Computed density, band gap and formation energy of crystals that contain bismuth

Here 10 crystals that contain bismuth appear with their density, band gap and formation energy, each computed with rev-vdW-DF2 using VASP.

| crystal | density (g/cm³) | band gap (eV) | formation energy (eV/atom) |
|---|---|---|---|
| SrBiS2F (P4/nmm) | 5.52 | 0.781 | −1.9470 |
| BiSBr (Pmmn) | 5.81 | 1.390 | −0.6936 |
| AgBiTeCl2 (Cmcm) | 6.10 | 1.593 | −0.5908 |
| Bi2Sb2Te3SeS2 (Cm) | 6.57 | 0.511 | −0.2445 |
| InGe2BiTe5 (P-3m1) | 6.72 | 0.000 | −0.1643 |
| Bi3SbTe2Se2S2 (Cm) | 6.88 | 0.162 | −0.3379 |
| GeBi2Sb2Te7 (P3m1) | 6.94 | 0.247 | −0.1636 |
| CdBi4Te7 (P-3m1) | 7.59 | 0.282 | −0.2406 |
| In2BiAs (P4mm) | 7.76 | 0.000 | 0.0263 |
| NbBiCl (P3m1) | 7.98 | 0.000 | −0.5122 |

The density peaks at 7.98 g/cm³ for NbBiCl and bottoms out at 5.52 g/cm³ for SrBiS2F. A higher density tends to go with a smaller band gap. CdBi4Te7 breaks the pattern relative to InGe2BiTe5. Its density is higher (7.59 g/cm³ against 6.72 g/cm³), and still its band gap is larger (0.282 eV against 0.000 eV). The tendency fails again for AgBiTeCl2 against SrBiS2F. With 6.10 g/cm³, AgBiTeCl2 has a higher density than SrBiS2F with 5.52 g/cm³, while its band gap, 1.593 eV, is larger than the 0.781 eV of SrBiS2F. Of the crystals, 4 contain sulfur. Their mean density is 6.20 g/cm³, compared with 7.18 g/cm³ for the rest.